## Crystals of two elements, elastic constant C11 and Young's modulus

For each of 17 crystals of two elements, the elastic constant C11 and Young's modulus were calculated with EAM, using LAMMPS 22 Jul 2025, and are entered in the table.

| crystal | structure | C11 (GPa) | Young's modulus (GPa) |
|---|---|---|---|
| CoAg2 | I4/mmm | 208.0 | 125.94 |
| Ta3Mo2 | R-3m | 339.0 | 230.74 |
| Cu2Ag3 | P4/nmm | 147.5 | 81.04 |
| Ta5Mo3 | R32 | 320.5 | 218.50 |
| NiPd | I4_1/amd | 183.7 | 124.74 |
| ZrCo2 | cubic Laves | 228.1 | 169.77 |
| TiAl5 | P-3m1 | 118.7 | 61.34 |
| FePt3 | Cu3Au type | 346.4 | 214.86 |
| CoPt | P4/mmm | 346.4 | 182.95 |
| Au7Pd | Fm-3m | 192.4 | 86.32 |
| TaW3 | R-3m | 458.2 | 340.42 |
| CoCu3 | R-3m | 233.8 | 142.11 |
| FePd3 | P4/mmm | 280.6 | 147.90 |
| Fe3Pd | Cu3Au type | 168.0 | 124.67 |
| PdPt5 | P-6m2 | 384.9 | 169.45 |
| NiPd | P4/nmm | 241.5 | 139.04 |
| Cu5Pt | P-3m1 | 210.2 | 112.73 |

Range of Young's modulus: from 61.34 GPa for TiAl5 up to 340.42 GPa for TaW3. In crystals whose elastic constant C11 is higher, the Young's modulus is mostly higher. Against the trend, PdPt5 has a Young's modulus of 169.45 GPa, lower than the 218.50 GPa of Ta5Mo3, even though its elastic constant C11 of 384.9 GPa is higher than the 320.5 GPa of Ta5Mo3. Taking only the 3 crystals that contain tantalum gives a mean Young's modulus of 263.22 GPa. All other entries give 134.49 GPa.